Exercise on crystals that contain tin: Debye temperature, Poisson's ratio, Young's modulus and band gap

Using the unnamed code at the PBEsol level, we computed the Debye temperature, Poisson's ratio, Young's modulus and band gap of 10 crystals that contain tin. The table collects these results.

| crystal | elastic Debye temperature (K) | Poisson's ratio | Young's modulus (GPa) | band gap (eV) |
|---|---|---|---|---|
| SiSn3O8 (P2) | 574 | 0.3016 | 248.31 | 1.65 |
| SiGe4Sn3C8 (Fmm2) | 626 | 0.2052 | 296.40 | 1.38 |
| ZnIn2SnO6 (R3) | 417 | 0.3386 | 153.76 | 1.17 |
| GeSnO4 (Cmmm) | 603 | 0.2852 | 271.03 | 0.96 |
| ThPdSn (half-Heusler) | 239 | 0.3206 | 117.55 | 0.34 |
| SnPb3Te4 (Cmmm) | 195 | 0.2420 | 70.15 | 0.26 |
| GeSn (P2_1) | 238 | 0.2507 | 70.50 | 0.00 |
| NiPdSn2 (P-3m1) | 276 | 0.3453 | 116.47 | 0.00 |
| Ni2SnBi (P-6m2) | 283 | 0.3085 | 134.09 | 0.00 |
| Si2Ge3Sn (P3m1) | 352 | 0.2369 | 106.44 | 0.00 |

Split the table into the 3 crystals that contain oxygen and the rest. The mean band gap is 1.26 eV in the first group and 0.28 eV in the second. Compare the Young's modulus with the band gap: where one is higher, the other is usually larger too. Compare NiPdSn2 with SnPb3Te4. Although NiPdSn2 has the higher Young's modulus of the two (116.47 GPa against 70.15 GPa), its band gap of 0.00 eV is smaller than the 0.26 eV of SnPb3Te4.

It is common for PBEsol to give band gaps below the measured values.